### Crystals of space group I-4m2: elastic constant C44, density, band gap and elastic constant C33

Each of the 8 crystals of space group I-4m2 in the table has its elastic constant C44, density, band gap and elastic constant C33 listed, as calculated with LDA in SIESTA 5.4.2.

| crystal | C44 (GPa) | density (g/cm³) | band gap (eV) | C33 (GPa) |
|---|---|---|---|---|
| Mg5TeSe4 | 21.9 | 3.471 | 1.9 | 60.89 |
| Al2CuAsS2 | 46.1 | 3.689 | 1.0 | 117.07 |
| AlIn2P3 | 49.4 | 4.142 | 1.4 | 105.35 |
| Al2InAs3 | 47.8 | 4.519 | 1.2 | 101.00 |
| Ga3As2P | 60.7 | 5.015 | 0.9 | 123.42 |
| Ga3AsN2 | 79.2 | 6.019 | 0.0 | 169.30 |
| AlIn2N3 | 94.4 | 6.168 | 0.7 | 199.82 |
| In3AsN2 | 38.9 | 6.551 | 0.0 | 110.97 |

For the elastic constant C33, the two ends of the table are Mg5TeSe4 at 60.89 GPa and AlIn2N3 at 199.82 GPa. The elastic constant C44 and the elastic constant C33 tend to rise together: a higher elastic constant C44 usually comes with a higher elastic constant C33. Compare AlIn2P3 with Al2CuAsS2. With 49.4 GPa, AlIn2P3 has a higher elastic constant C44 than Al2CuAsS2 (46.1 GPa), and still its elastic constant C33 of 105.35 GPa is lower than that of Al2CuAsS2, which is 117.07 GPa. A mean elastic constant C33 of 160.03 GPa holds for the 3 crystals that contain nitrogen, compared with 101.55 GPa for the others.